For 7 crystals of space group P4mm, the maximum zone-centre phonon frequency without LO shift, lattice parameter a and minimum direct gap were calculated with PBE+D3(BJ) using Quantum ESPRESSO, and the results are collected in the following table.

```
crystal    max. phonon at Γ, no LO shift (cm⁻¹)   a (Å)  minimum direct gap (eV)
Cu2ICl                                   204.55  3.9079                      0.9
KBiO2                                    315.20  4.2616                      1.1
NaBiO2                                   383.28  4.1262                      1.3
LiAsO2                                   593.79  3.6534                      1.6
TlSbO2                                   439.79  3.8115                      1.6
ZnPb3O4                                  476.11  4.0112                      1.8
Ca2H2BrCl                               1031.25  3.8007                      4.0
```

In this set, Ca2H2BrCl stands at the top in minimum direct gap, with 4.0 eV, and Cu2ICl at the bottom, with 0.9 eV. The maximum zone-centre phonon frequency without LO shift and the minimum direct gap tend to rise together: most crystals with a higher maximum zone-centre phonon frequency without LO shift also have a larger minimum direct gap. The comparison of LiAsO2 with ZnPb3O4 runs against this pattern. Although LiAsO2 has a higher maximum zone-centre phonon frequency without LO shift (593.79 cm⁻¹ versus 476.11 cm⁻¹), its minimum direct gap of 1.6 eV is smaller than that of ZnPb3O4 (1.8 eV).